The following 6 crystals of two elements were calculated with PBE0, using the unnamed plane-wave code. For each crystal the table shows the maximum atomic spin moment and band gap. All structures used here were first relaxed with PBE.

```
crystal           max. spin moment of an atom (μB)  band gap (eV)
Gd2O3 (Ia-3)                                 6.882          5.674
FeF2 (rutile)                                3.452          4.357
MnO (R-3m)                                   4.256          3.623
MnS (R-3m)                                   4.385          3.576
MnSe (rock salt)                             4.459          3.217
MnSe (NiAs type)                             4.404          2.502
```

In this table there is no clear relation between the band gap and the maximum atomic spin moment. The band gap is largest for Gd2O3 (5.674 eV) and smallest for MnSe (NiAs type) (2.502 eV).